Crystals of space group Fmm2: computed minimum optical phonon frequency, volume per atom and formation energy

We calculated the minimum optical phonon frequency, volume per atom and formation energy of 11 crystals of space group Fmm2. The method was SevenNet-l3i5, and the program was SevenNet. The results are in the table.

```
crystal         min. optical phonon at Γ (cm⁻¹)  volume per atom (Å³)  formation energy (eV/atom)
FeCo3B2                                    65.2                   8.8                       -0.32
Al3CoCu2                                   49.0                  13.4                       -0.18
CdCu2SiSe2S2                               49.0                  21.3                       -0.45
Li2Au2Sn2Sb3As                             13.6                  26.8                       -0.22
Ga2In2Te3Se                               -25.2                  30.7                       -0.35
Li2Hg2Sn2Sb3As                            -38.4                  29.4                       -0.13
Ag3W4                                     -48.6                  16.8                        0.41
Al3Cu2Rh                                  -57.8                  14.1                       -0.37
TiVMn2B2                                 -150.3                   9.9                       -0.52
FePd3B2                                  -163.8                  11.4                       -0.12
Si3CO8                                   -165.4                  15.7                       -2.24
```

Knowing the formation energy did not help to predict the minimum optical phonon frequency here. The two were not clearly related. The 3 crystals that contain copper had a mean minimum optical phonon frequency of 13.4 cm⁻¹. The others averaged -64.1 cm⁻¹. Negative values in the phonon table were imaginary frequencies. They showed that the structure was not stable in this form.